**Crystals of space group Pmmn and their calculated maximum atomic spin moment, formation energy and volume per atom**

The table below collects the maximum atomic spin moment, formation energy and volume per atom of 11 crystals of space group Pmmn, all of which were calculated at the PBE+U level with VASP 6.6.1.

| crystal | max. spin moment of an atom (μB) | formation energy (eV/atom) | volume per atom (Å³) |
|---|---|---|---|
| EuIn3Pd3 | 6.7 | -0.56 | 22.23 |
| Gd3Au6Si2Sn3 | 7.0 | -0.53 | 21.43 |
| K5VO4 | 1.8 | -1.69 | 20.95 |
| RbNa2CoO3 | 2.9 | -1.56 | 17.32 |
| RbNa2NiO3 | 1.9 | -1.35 | 17.13 |
| NaNbV2O8 | 0.0 | -2.53 | 13.41 |
| V2CdO5 | 1.0 | -2.21 | 13.26 |
| CaV2NiO7 | 1.8 | -2.22 | 13.10 |
| VCdCoO4 | 2.7 | -1.78 | 12.28 |
| NaLi4CrO4 | 2.8 | -1.97 | 11.32 |
| Li5CrO4 | 2.8 | -2.08 | 10.08 |

The data suggest that the maximum atomic spin moment is generally larger in crystals whose formation energy is higher. One pair that goes against it is K5VO4 and Li5CrO4. Although K5VO4 has the higher formation energy, -1.69 eV/atom compared with -2.08 eV/atom, its maximum atomic spin moment of 1.8 μB is smaller than the 2.8 μB of Li5CrO4. The largest maximum atomic spin moment in the set belongs to Gd3Au6Si2Sn3 (7.0 μB), and the smallest to NaNbV2O8 (0.0 μB). Those 5 crystals in the table that contain vanadium show a mean maximum atomic spin moment of 1.5 μB, the rest one of 4.0 μB.